I have now computed mean nearest-neighbour distance and formation energy for 16 crystals that contain silicon with SevenNet-l3i5, running SevenNet, and the results are collected in the following table.

\begin{tabular}{lrrr}
\hline
crystal & structure & mean nearest-neighbour distance (Å) & formation energy (eV/atom) \\
\hline
Hf3SiO8 & P2/m & 1.9630 & -3.21 \\
SiO2 & C2/c & 1.6199 & -2.79 \\
Mg4ZrSiO8 & C2/m & 1.9216 & -2.74 \\
Si3GeO8 & Pmm2 & 1.7884 & -2.34 \\
ZrSiSn2O8 & Cm & 1.8122 & -2.10 \\
CeIr2Si2 & I4/mmm & 2.5734 & -1.04 \\
Si5GeN8 & Pm & 1.7501 & -0.95 \\
Ti3SiC2 & P6\_3/mmc & 2.2110 & -0.90 \\
Si2P2O & Cmc2\_1 & 1.8959 & -0.76 \\
ZrTiSi3Ge & C2 & 2.6334 & -0.51 \\
TiTaSi4 & Amm2 & 2.5233 & -0.50 \\
CoNiRuSi6 & I4mm & 2.3363 & -0.44 \\
Si7SnC8 & R3m & 1.9068 & -0.07 \\
Si3C3N8 & Pm & 1.5467 & 0.02 \\
Si7PbC8 & P3m1 & 1.9181 & 0.05 \\
SiC & NiAs type & 2.0445 & 0.61 \\
\hline
\end{tabular}

The formation energy ranges from -3.21 eV/atom for Hf3SiO8 to 0.61 eV/atom for SiC. I see no clear relation between formation energy and mean nearest-neighbour distance in this table. Averaged over the 6 crystals that contain oxygen, the formation energy is -2.32 eV/atom. For the rest it is -0.37 eV/atom.

Whether all of these crystals can actually be made is not shown by calculations like these, and some of them exist only on paper.